# Table of work function and density of states near the Fermi level for films that contain tin

Calculations with vdW-DF-C09 in SIESTA gave the work function and density of states near the Fermi level of 8 films that contain tin, which are listed in the table. All crystal structures came from an earlier relaxation with PBEsol.

<table>
<tr><th>crystal</th><th>crystal structure</th><th>film</th><th>work function (eV)</th><th>DOS within 0.2 eV of the Fermi level (states/eV per atom)</th></tr>
<tr><td>CoSn2(101)</td><td>I4/mcm</td><td>8.2 Å</td><td>4.21</td><td>0.7</td></tr>
<tr><td>Hf5Sn6Pb4(0001)</td><td>–</td><td>13 Å, Pb at the surface</td><td>3.86</td><td>0.7</td></tr>
<tr><td>Ag3Sn(100)</td><td>Pmmn</td><td>9.5 Å</td><td>4.46</td><td>0.3</td></tr>
<tr><td>HfSn2(0001)</td><td>–</td><td>13 Å, Sn at the surface</td><td>3.90</td><td>0.6</td></tr>
<tr><td>Hf5Sn6Sb4(0001)</td><td>–</td><td>13 Å, Sb at the surface</td><td>4.16</td><td>0.7</td></tr>
<tr><td>In3Au2Sn(10-11)</td><td>R-3m</td><td>12.0 Å</td><td>4.07</td><td>0.4</td></tr>
<tr><td>ZrCuSn2(100)</td><td>P4/nmm</td><td>4.1 Å</td><td>4.11</td><td>0.5</td></tr>
<tr><td>Hf5In4Sn6(0001)</td><td>–</td><td>13 Å, In at the surface</td><td>3.70</td><td>0.6</td></tr>
</table>

The table showed no evident trend linking the density of states near the Fermi level to the work function. Of all entries, Ag3Sn(100) had the largest work function, at 4.46 eV, and Hf5In4Sn6(0001) the smallest, at 3.70 eV.